# Computed density of states near the Fermi level, distance to the site's neighbours, change in volume per atom and substitution energy of point defects in crystals that contain titanium

For 12 point defects in crystals that contain titanium, the density of states near the Fermi level, distance to the site's neighbours, change in volume per atom and substitution energy given below were calculated with HSE06 using the unnamed code.

| crystal | crystal structure | defect | DOS within 0.4 eV of the Fermi level (states/eV per atom) | mean distance to neighbours (Å) | change in volume (%) | substitution energy (eV) |
|---|---|---|---|---|---|---|
| Ti2AlN | P6_3/mmc | P-doped, cell of 32 atoms | 0.3 | 2.24 | 3.6 | 3.4 |
| Ti2N | I4_1/amd | S-doped, cell of 30 atoms | 0.3 | 2.23 | 3.4 | 2.7 |
| TiAl2 | I4_1/amd | Hg-doped, cell of 24 atoms | 0.3 | 2.85 | 1.3 | 0.9 |
| TiAlCu2 | Heusler | Si-doped, cell of 32 atoms | 0.3 | 2.57 | -0.6 | 0.6 |
| Ti | hcp | Ni-doped, cell of 36 atoms | 0.7 | 2.84 | -1.3 | 0.4 |
| TiPt3 | P6_3/mmc | Pd-doped, cell of 32 atoms | 0.2 | 2.76 | -0.1 | 0.2 |
| TiS | NiAs type | Zr-doped, cell of 36 atoms | 0.4 | 2.53 | 1.3 | -0.1 |
| TiCo2 | cubic Laves | Hf-doped, cell of 24 atoms | 0.9 | 2.80 | 1.5 | -0.2 |
| TiAg | P4/nmm | In-doped, cell of 32 atoms | 0.4 | 2.96 | 0.6 | -0.2 |
| TiCr2 | cubic Laves | Ta-doped, cell of 24 atoms | 0.4 | 2.85 | 0.4 | -0.3 |
| TiAu | P4/nmm | Pd-doped, cell of 32 atoms | 0.4 | 2.96 | -0.4 | -0.4 |
| Ti2In5 | P4/mbm | Zr-doped, cell of 28 atoms | 0.5 | 3.05 | 1.3 | -0.4 |

- Zr-doped Ti2In5 shows the largest distance to the site's neighbours in the table (3.05 Å), while S-doped Ti2N shows the smallest distance to the site's neighbours (2.23 Å).
- Where the substitution energy is higher, the distance to the site's neighbours is usually smaller.
- Take Hg-doped TiAl2 and Zr-doped TiS. The substitution energy of Hg-doped TiAl2 is higher, 0.9 eV against -0.1 eV, but its distance to the site's neighbours, 2.85 Å, is larger than that of Zr-doped TiS, 2.53 Å.

Defect energies are stated for neutral defects, with atoms exchanged against the pure elements.